Table of surface energy, electron affinity and minimum direct gap for films with (11-20) faces

We calculated the surface energy, electron affinity and minimum direct gap of 15 films with (11-20) faces with PBEsol, using GPAW, and list them in the following table.

| crystal | crystal structure | film | surface energy (J/m²) | electron affinity (eV) | minimum direct gap (eV) |
|---|---|---|---|---|---|
| MgO(11-20) | P6_3/mmc | 8.7 Å | 1.244 | 2.248 | 3.1 |
| YCuO2(11-20) | R-3m | 3.5 Å | 0.867 | 2.321 | 2.5 |
| NaAuSe(11-20) | P6_3/mmc | 8.8 Å | 0.182 | 3.220 | 2.1 |
| Cd2PI(11-20) | R3m | 4.3 Å | 0.226 | 3.466 | 2.5 |
| ZnTe(11-20) | wurtzite | 6.4 Å | 0.318 | 3.554 | 2.3 |
| CdZnS2(11-20) | P3m1 | 3.9 Å | 0.341 | 3.601 | 2.7 |
| GaAlN2(11-20) | P3m1 | 7.9 Å | 2.309 | 3.604 | 2.2 |
| PbS(11-20) | NiAs type | 8.1 Å | 0.336 | 3.644 | 1.0 |
| CuH(11-20) | wurtzite | 7.1 Å | 0.544 | 3.788 | 0.8 |
| GaP(11-20) | wurtzite | 7.8 Å | 0.761 | 3.903 | 1.8 |
| MgTiO3(11-20) | R-3 | 7.6 Å | 1.418 | 4.018 | 2.9 |
| GaInBAs3(11-20) | P3m1 | 5.8 Å | 0.337 | 4.268 | 0.5 |
| ZnSiSbAs(11-20) | R3m | 8.2 Å | 0.631 | 4.588 | 0.6 |
| AlIn2P3(11-20) | P3m1 | 6.1 Å | 0.829 | 4.760 | 0.7 |
| Zn3CdO4(11-20) | P3m1 | 8.2 Å | 0.862 | 4.970 | 0.9 |

Of all entries, MgO(11-20) has the largest minimum direct gap, at 3.1 eV, and GaInBAs3(11-20) the smallest minimum direct gap, at 0.5 eV. The electron affinity is usually smaller where the minimum direct gap is larger. MgTiO3(11-20) runs against this trend: its minimum direct gap is larger than that of NaAuSe(11-20) (2.9 eV against 2.1 eV), yet its electron affinity is larger (4.018 eV against 3.220 eV).